**Minimum direct gap and ionisation energy for films with (100) faces: calculated values**

The table below lists minimum direct gap and ionisation energy for 16 films with (100) faces, all calculated with WC in SIESTA. For the structures, we relied on a prior relaxation with PBEsol.

| crystal | crystal structure | film | minimum direct gap (eV) | ionisation energy (eV) |
|---|---|---|---|---|
| Si5C(100) | Imm2 | 3.5 Å | 1.37 | 5.08 |
| GaPO4(100) | I-4 | 4.9 Å | 3.09 | 8.18 |
| Al2O3(100) | C2/m | 22.9 Å | 4.46 | 6.90 |
| Y10S2O13(100) | – | 11 Å, S at the surface | 2.18 | 5.30 |
| ZnCd2SeS2(100) | Imm2 | 8.1 Å | 1.98 | 6.01 |
| MgZn2O3(100) | Cmc2_1 | 9.7 Å | 2.04 | 6.40 |
| LiSiNO(100) | Pca2_1 | 5.2 Å | 3.55 | 5.92 |
| Hg5SeS4(100) | I-4m2 | 4.2 Å | 1.53 | 5.52 |
| SnPb2TeSe2(100) | Immm | 4.3 Å | 0.69 | 4.07 |
| Y10Se2O13(100) | – | 11 Å, Se at the surface | 1.22 | 4.70 |
| Ca4As2O(100) | I4/mmm | 9.0 Å | 1.11 | 2.61 |
| BaCa2As2(100) | Cmc2_1 | 9.3 Å | 0.62 | 2.59 |
| PdSeS(100) | Pca2_1 | 5.8 Å | 0.85 | 5.45 |
| Si5Ge(100) | Imm2 | 7.7 Å, H-capped | 1.11 | 4.64 |
| Cd3Te2Se(100) | Imm2 | 6.8 Å | 1.70 | 5.39 |
| Ga3Sb2As(100) | Imm2 | 4.2 Å | 1.49 | 4.88 |

At one end of the minimum direct gap range we find Al2O3(100) with 4.46 eV, and at the other end BaCa2As2(100) with 0.62 eV. The ionisation energy and the minimum direct gap move in the same direction for most of these crystals, with a higher ionisation energy generally meaning a larger minimum direct gap. The tendency does not hold for PdSeS(100) compared with Ga3Sb2As(100). Although the ionisation energy of PdSeS(100) is higher, at 5.45 eV against 4.88 eV, its minimum direct gap of 0.85 eV is smaller than the 1.49 eV of Ga3Sb2As(100). Y10S2O13(100) and Hg5SeS4(100) form one more exception. Although Hg5SeS4(100) has the higher ionisation energy (5.52 eV, compared with 5.30 eV for Y10S2O13(100)), the minimum direct gap of Hg5SeS4(100) is smaller, at 1.53 eV against 2.18 eV.